For 17 point defects in crystals that contain gallium, the defect formation energy and outward shift of the neighbours were calculated with PBE+D3(BJ) using VASP, and the results are collected below.

| crystal | crystal structure | defect | defect formation energy (eV) | mean outward shift of neighbours (Å) |
|---|---|---|---|---|
| Al2GaB3P3N3 | P-62m | Al-on-B antisite (site 2 of 2), cell of 36 atoms | -0.44 | -0.060 |
| AlGaSbAs | R3m | Al-on-Ga antisite, cell of 28 atoms | -0.12 | -0.009 |
| GaIn3TeSe3 | P3m1 | In-on-Ga antisite, cell of 32 atoms | 0.19 | 0.123 |
| GaInTeSe | R3m | Te vacancy, +1% biaxial strain in the (0001) plane, cell of 27 atoms | 1.05 | -0.405 |
| Ga2In2TeSeS2 | P31m | S-on-In antisite (next to 1 In, 1 Se and 2 Te), cell of 24 atoms | 1.10 | -0.082 |
| Ga3InTe4 | P3m1 | Te-on-In antisite, cell of 32 atoms | 1.65 | 0.242 |
| Ga4Te3S | P3m1 | Ga vacancy (site 1 of 4), −2% biaxial strain in the (0001) plane, cell of 31 atoms | 1.66 | -0.564 |
| GaIn3Te4 | P3m1 | In vacancy (site 1 of 3), cell of 31 atoms | 2.02 | -0.665 |
| Ga2In2SeS3 | P3m1 | In vacancy (next to 1 Ga and 3 Se), cell of 31 atoms | 2.55 | 0.069 |
| GaIn3Te2Se2 | P3m1 | Te vacancy (next to 3 Ga), cell of 31 atoms | 2.59 | -0.172 |
| GaIn3Se3S | P3m1 | S vacancy, cell of 31 atoms | 2.79 | -0.231 |
| Ga8Se7S | P1 | Se vacancy (site 6 of 7), cell of 31 atoms | 2.85 | -0.208 |
| Ga4TeSeS2 | P3m1 | Se vacancy, cell of 31 atoms | 2.86 | -0.193 |
| Ga3InSe4 | P3m1 | In vacancy, −1% biaxial strain in the (0001) plane, cell of 31 atoms | 2.87 | 0.043 |
| Ga4Se3S | P3m1 | Ga-on-Se antisite (site 1 of 3), cell of 32 atoms | 2.94 | 0.030 |
| GaIn3Se2S2 | R3m | In vacancy (next to 1 Ga and 3 S), cell of 31 atoms | 3.25 | 0.088 |
| Al2GaB3N6 | Cm | B vacancy (site 2 of 3), cell of 35 atoms | 6.72 | 0.290 |

In this table, the defect formation energy and the outward shift of the neighbours show no clear relation. The outward shift of the neighbours ranges from -0.665 Å for the In vacancy in GaIn3Te4 up to 0.290 Å for the B vacancy in Al2GaB3N6. The Te-on-In antisite in Ga3InTe4 and the Ga vacancy in Ga4Te3S have nearly the same defect formation energy (1.65 eV and 1.66 eV) but clearly different outward shifts of the neighbours (0.242 Å and -0.564 Å).

All defects here are neutral. Their energies refer to atoms exchanged with the pure elements.